**Calculated outward shift of the neighbours, defect formation energy and density of states near the Fermi level for a set of point defects in crystals that contain tantalum**

The table below lists the outward shift of the neighbours, defect formation energy and density of states near the Fermi level of 14 point defects in crystals that contain tantalum, calculated with PBEsol in the unnamed plane-wave code.

| crystal | crystal structure | defect | mean outward shift of neighbours (Å) | defect formation energy (eV) | DOS within 0.4 eV of the Fermi level (states/eV per atom) |
|---|---|---|---|---|---|
| Ta4Ru3W | I4/mmm | Ta vacancy, cell of 31 atoms | 0.0 | 2.024 | 0.600 |
| TiTaSi4 | Amm2 | Si vacancy (site 1 of 4), cell of 29 atoms | -0.1 | -0.219 | 0.317 |
| Ta8W | I4/mmm | Ta vacancy (14-fold site), cell of 26 atoms | 0.0 | 3.870 | 1.196 |
| TaNbN2 | P-6m2 | N vacancy, cell of 47 atoms | 0.0 | 2.978 | 0.250 |
| TiTaNbO6 | C2/m | Ta vacancy (site 2 of 2), cell of 35 atoms | 0.2 | 2.502 | 0.196 |
| Ta2WC3 | Cmcm | W-on-Ta antisite (site 2 of 2), cell of 24 atoms | 0.0 | 1.718 | 0.396 |
| TaWMoS6 | – | S vacancy (next to 1 Mo and 2 Ta), sheet, cell of 26 atoms | 0.0 | 3.139 | 0.406 |
| TaNbAsP | Imm2 | As-on-P antisite, cell of 36 atoms | 0.0 | 0.787 | 0.230 |
| TaCo3 | Cu3Au type | Ta vacancy, cell of 31 atoms | -0.1 | 3.652 | 1.075 |
| Ta5As4 | I4/m | Ta vacancy (13-fold site), cell of 26 atoms | 0.0 | 1.970 | 0.460 |
| Ta7Nb9 | Pm-3m | Nb vacancy (next to 1 Nb and 7 Ta), cell of 31 atoms | -0.1 | 3.147 | 1.283 |
| TaWSi4 | Cmmm | Ta-on-W antisite, cell of 36 atoms | 0.0 | -0.227 | 0.243 |
| HfTa2Nb2C5 | Cm | C vacancy (site 5 of 5), cell of 29 atoms | 0.1 | 0.660 | 0.342 |
| Zr5TaGe4 | P4/m | Zr vacancy (6-fold site), cell of 29 atoms | -0.1 | 3.929 | 0.639 |

Where the density of states near the Fermi level is higher, the defect formation energy is usually higher too. Compare the C vacancy in HfTa2Nb2C5 and the Ta vacancy in TiTaNbO6. The density of states near the Fermi level of the C vacancy in HfTa2Nb2C5 (0.342 states/eV per atom) is higher than that of the Ta vacancy in TiTaNbO6 (0.196 states/eV per atom), but the defect formation energy of the C vacancy in HfTa2Nb2C5 (0.660 eV) is lower than that of the Ta vacancy in TiTaNbO6 (2.502 eV). The density of states near the Fermi level ranges from 0.196 states/eV per atom for the Ta vacancy in TiTaNbO6 to 1.283 states/eV per atom for the Nb vacancy in Ta7Nb9. The defect energies are given for neutral defects, with atoms exchanged with the pure elements.